**Formation energy and density of crystals of three elements**

Listed here are 17 crystals of three elements with their formation energy and density, calculated at the r2SCAN+rVV10 level using VASP 6.6.1.

```
crystal   structure  formation energy (eV/atom)  density (g/cm³)
GeSnO2         Imma                     −1.3105              6.0
Ru4Si3Pb         R3                     −0.2287              9.9
V2AlO4       spinel                     −2.8526              4.5
TiMo2S6       P-31m                     −1.0177              4.4
YAl3N4         Pmmm                     −1.3977              4.7
MoTeS         P-6m2                     −0.5963              6.6
Zr2As2S       P-3m1                     −1.0495              5.2
PbTiO3         P4mm                     −2.6440              8.0
HfTiN2       P4/mmm                     −2.0378             10.0
Nb3V3Fe2        R3m                      0.0755              8.1
B2AsN         P-4m2                     −0.0120              4.8
CaGa2C2        P2/m                      0.4025              4.6
Al2AsP       Pmn2_1                     −0.6644              3.1
HgGeSe         P3m1                     −0.0758              7.8
SiGe8C         Imm2                      0.2645              5.1
Ga2Ge2O5      P-3m1                     −1.3092              5.8
Nb2Al3Pt   P6_3/mmc                     −0.7775              8.2
```

CaGa2C2 has the highest formation energy in the table, at 0.4025 eV/atom, while V2AlO4 has the lowest, at −2.8526 eV/atom. Across this set, the density gives no reliable indication of the formation energy.